Below are 8 single layers with their ionisation energy and band gap. All values were calculated with RPBE in GPAW. For the geometries, I used structures that had been relaxed with PBE+D3(BJ) beforehand.

| crystal | ionisation energy (eV) | band gap (eV) |
|---|---|---|
| Bi2Se3 | 5.8 | 1.004 |
| ZrS2 | 6.3 | 1.016 |
| HfSeS | 5.7 | 0.790 |
| WTeS | 4.6 | 1.416 |
| InS | 6.3 | 1.942 |
| SnSe2 | 5.9 | 0.844 |
| WSe2 | 5.0 | 1.652 |
| MoS2 | 5.9 | 1.769 |

As far as this table goes, knowing the ionisation energy of a crystal tells you little about its band gap.